### A table of point defects in crystals that contain selenium with their maximum atomic spin moment and maximum gap near the Fermi level

The table lists 15 point defects in crystals that contain selenium with their maximum atomic spin moment and maximum gap near the Fermi level, calculated with HSE06 in VASP 6.6.1. All structures were taken after a relaxation with r2SCAN+D3(BJ).

```json
[
  {"crystal": "Ga2In2Se3S", "crystal structure": "P3m1", "defect": "Mn-doped, cell of 32 atoms", "max. spin moment of an atom (μB)": 4.281, "max. gap near the Fermi level (eV)": 1.09},
  {"crystal": "Sb2Se3", "crystal structure": "Pnma", "defect": "Ti-doped, cell of 40 atoms", "max. spin moment of an atom (μB)": 0.892, "max. gap near the Fermi level (eV)": 1.27},
  {"crystal": "ZrHf2Se3S3", "crystal structure": "P3m1", "defect": "12.5% Nb", "max. spin moment of an atom (μB)": 0.683, "max. gap near the Fermi level (eV)": 0.31},
  {"crystal": "WMo3Se2S6", "crystal structure": "Pmm2", "defect": "Br-doped, cell of 24 atoms", "max. spin moment of an atom (μB)": 0.355, "max. gap near the Fermi level (eV)": 0.65},
  {"crystal": "Sn2Se3S", "crystal structure": "P2/m", "defect": "P-doped, cell of 24 atoms", "max. spin moment of an atom (μB)": 0.302, "max. gap near the Fermi level (eV)": 0.36},
  {"crystal": "Sn3Se4S2", "crystal structure": "P-3m1", "defect": "P-doped, cell of 36 atoms", "max. spin moment of an atom (μB)": 0.288, "max. gap near the Fermi level (eV)": 0.26},
  {"crystal": "Sn4SeS7", "crystal structure": "Cm", "defect": "7.14% As", "max. spin moment of an atom (μB)": 0.276, "max. gap near the Fermi level (eV)": 0.61},
  {"crystal": "W2Mo2TeSe7", "crystal structure": "Cm", "defect": "Bi-doped, cell of 48 atoms", "max. spin moment of an atom (μB)": 0.268, "max. gap near the Fermi level (eV)": 0.73},
  {"crystal": "W2Se3S", "crystal structure": "P3m1", "defect": "Bi-doped, cell of 24 atoms", "max. spin moment of an atom (μB)": 0.255, "max. gap near the Fermi level (eV)": 0.30},
  {"crystal": "BiSbTe2Se", "crystal structure": "P2/m", "defect": "Sb vacancy, cell of 29 atoms", "max. spin moment of an atom (μB)": 0.205, "max. gap near the Fermi level (eV)": 0.71},
  {"crystal": "ScAlSe3", "crystal structure": "P3m1", "defect": "Sn-doped, cell of 35 atoms", "max. spin moment of an atom (μB)": 0.179, "max. gap near the Fermi level (eV)": 1.14},
  {"crystal": "Bi2TeSe2", "crystal structure": "R-3m", "defect": "Bi-on-Se antisite, cell of 35 atoms", "max. spin moment of an atom (μB)": 0.131, "max. gap near the Fermi level (eV)": 0.58},
  {"crystal": "ZrSnSe4", "crystal structure": "P-3m1", "defect": "In-doped, cell of 24 atoms", "max. spin moment of an atom (μB)": 0.125, "max. gap near the Fermi level (eV)": 0.79},
  {"crystal": "Sn2SeS3", "crystal structure": "P3m1", "defect": "Al-doped, cell of 24 atoms", "max. spin moment of an atom (μB)": 0.076, "max. gap near the Fermi level (eV)": 1.04},
  {"crystal": "Hf2SeS3", "crystal structure": "P3m1", "defect": "Se vacancy, cell of 23 atoms", "max. spin moment of an atom (μB)": 0.001, "max. gap near the Fermi level (eV)": 1.29}
]
```

In this table, the maximum atomic spin moment and the maximum gap near the Fermi level show no clear relation. Of all entries, the Se vacancy in Hf2SeS3 has the largest maximum gap near the Fermi level (1.29 eV) and P-doped Sn3Se4S2 has the smallest (0.26 eV).